## Calculated ionisation energy and electron affinity of films with (010) faces

The following table contains 8 films with (010) faces. For each, the ionisation energy and electron affinity were computed with HSE06+D3(BJ) in VASP 6.6.1. Prior to these calculations, all structures were relaxed with PBE.

\begin{tabular}{lrrrr}
\hline
crystal & crystal structure & film & ionisation energy (eV) & electron affinity (eV) \\
\hline
LaBO3(010) & P2\_1/m & 7.7 Å & 7.32 & 2.01 \\
Mg3ZnO4(010) & C2/m & 7.6 Å & 5.65 & 2.91 \\
Zn2CdSe2S(010) & Cm & 6.1 Å & 6.39 & 3.56 \\
Sb4Te3S3(010) & C2/m & 8.2 Å & 5.58 & 3.72 \\
Ga3SbAs2(010) & Imm2 & 12.5 Å & 4.96 & 3.73 \\
GaIn2AsP2(010) & Imm2 & 8.3 Å & 5.43 & 3.76 \\
Bi3SbTe5Se(010) & Cm & 8.6 Å & 5.47 & 4.01 \\
Ga5InAs6(010) & Cm & 18.6 Å & 5.27 & 4.03 \\
\hline
\end{tabular}

Crystals with a higher ionisation energy tend to have a smaller electron affinity, although the relation is not strict. The tendency does not hold for Bi3SbTe5Se(010) and Ga3SbAs2(010): with 5.47 eV the ionisation energy of Bi3SbTe5Se(010) is higher than the 4.96 eV of Ga3SbAs2(010), while the electron affinity of Bi3SbTe5Se(010), 4.01 eV, is larger than that of Ga3SbAs2(010), 3.73 eV. No crystal in the table exceeds the electron affinity of Ga5InAs6(010), which is 4.03 eV, and none falls below that of LaBO3(010), which is 2.01 eV.